### Calculated density and minimum direct gap across crystals of four elements

The table below collects the calculated density and minimum direct gap of 9 crystals of four elements, obtained with LDA in the unnamed code.

\begin{tabular}{lrr}
\hline
crystal & density (g/cm³) & minimum direct gap (eV) \\
\hline
Al2InBP4 (R3m) & 3.32 & 0.34 \\
InCuPI (R3m) & 5.50 & 0.51 \\
CsPbBr2Cl (P4/mmm) & 4.81 & 1.21 \\
Na2TaNbO6 (P4/mmm) & 5.75 & 2.05 \\
CaZr2PbO6 (Pmm2) & 6.33 & 3.29 \\
BaCaZr2O6 (P4/mmm) & 5.47 & 3.46 \\
LaYAl2O6 (P4/mmm) & 6.24 & 3.49 \\
LaLuAl2O6 (P4/mmm) & 7.74 & 3.63 \\
Sr2HfSnO6 (C2/m) & 7.27 & 4.39 \\
\hline
\end{tabular}

Where the minimum direct gap is larger, the density is usually higher too. One exception is BaCaZr2O6: its minimum direct gap is larger than that of Na2TaNbO6 (3.46 eV against 2.05 eV), yet its density, 5.47 g/cm³, is lower than that of Na2TaNbO6, 5.75 g/cm³. Volumes from LDA are usually slightly smaller than measured ones, which makes the densities slightly too high. It should be kept in mind that calculations like these say nothing about whether each crystal can be made, and some are known only on paper.